# Crystals of four elements: band gaps

We calculate the band gaps of 9 crystals of four elements. We use HSE06 and run the calculations in VASP. The table below shows the results. PBE provides the relaxed structures. The calculations here start from them. The formula fixes the mean atomic mass. The calculations do not produce it.

| crystal | mean atomic mass (u) | band gap (eV) |
|---|---|---|
| Cs3ScV2O8 (P-3m1) | 48.11 | 4.549 |
| Sr2HfTiO6 (Amm2) | 49.76 | 4.234 |
| Cd2SiGeO6 (R3) | 42.15 | 3.425 |
| BaSrTi2O6 (I4mm) | 41.67 | 3.244 |
| Li2NbBiO6 (R-3) | 41.18 | 2.508 |
| AlGaInP3 (Imm2) | 50.74 | 2.215 |
| Sc2GeTe2Se2 (Imm2) | 82.24 | 1.074 |
| HfMo2SnS8 (C2/m) | 62.13 | 0.000 |
| In2CuAgSe4 (Aem2) | 89.62 | 0.000 |

As a rule, a larger band gap comes with a lower mean atomic mass. The rule is a tendency, not a law. Li2NbBiO6 has a band gap of 2.508 eV and a mean atomic mass of 41.18 u. Cs3ScV2O8 has a larger band gap, 4.549 eV. Its mean atomic mass, 48.11 u, is nonetheless higher. This pair goes against the trend. Sr2HfTiO6 and BaSrTi2O6 give one more counterexample. Here Sr2HfTiO6 has the larger band gap: 4.234 eV versus 3.244 eV. But the mean atomic mass of Sr2HfTiO6 is 49.76 u, and that value is higher than the 41.67 u of BaSrTi2O6. The mean band gap is 3.592 eV for the 5 crystals that contain oxygen and 0.822 eV for all others. We cannot tell from these calculations whether all the crystals can be made. Some of them are so far only on paper.